Maximum lasting d-shell moment and maximum instantaneous d-shell moment of crystals that contain aluminium

This table holds calculated values of the maximum lasting d-shell moment and maximum instantaneous d-shell moment for 12 crystals that contain aluminium. The calculations were done in w2dynamics at the PBEsol+DMFT level. The crystal structures used here had been relaxed beforehand with PBEsol. DMFT describes the paramagnet at 600 K. Unlike the other columns, the mean atomic mass needs no calculation of the crystal. The formula fixes it.

| crystal | max. lasting moment of a d shell (μB) | max. instantaneous moment of a d shell (μB) | mean atomic mass (u) |
|---|---|---|---|
| MnAlPt (P6_3/mmc) | 3.5 | 3.639 | 92.3 |
| Mn3Al4 (Immm) | 2.3 | 2.863 | 39.0 |
| Mn4Al5Co (P4/mmm) | 2.3 | 2.771 | 41.4 |
| Mn4Al5Fe (P4/mmm) | 2.2 | 2.746 | 41.1 |
| Mn5Al2 (R-3m) | 2.0 | 2.652 | 47.0 |
| Al2Fe5 (R-3m) | 2.2 | 2.533 | 47.6 |
| Al3Fe4Ni (Cmmm) | 0.7 | 1.825 | 45.4 |
| Al2Ru5 (R-3m) | 0.9 | 1.771 | 79.9 |
| Al2Mo5 (R-3m) | 0.1 | 1.765 | 76.2 |
| AlCo3Ni4 (P2/m) | 0.9 | 1.602 | 54.8 |
| TaAlCoRu (P4mm) | 0.3 | 1.451 | 92.0 |
| Al3Ni4 (I4/mmm) | 0.1 | 0.962 | 45.1 |

If we separate out the 5 crystals that contain manganese, their maximum lasting d-shell moment averages 2.5 μB. For the rest, the average is 0.7 μB. There is a general tendency for the maximum lasting d-shell moment to be larger in crystals whose maximum instantaneous d-shell moment is larger. Not every pair follows this. Although Al3Fe4Ni has a larger maximum instantaneous d-shell moment than AlCo3Ni4 (1.825 μB against 1.602 μB), its maximum lasting d-shell moment is smaller (0.7 μB against 0.9 μB).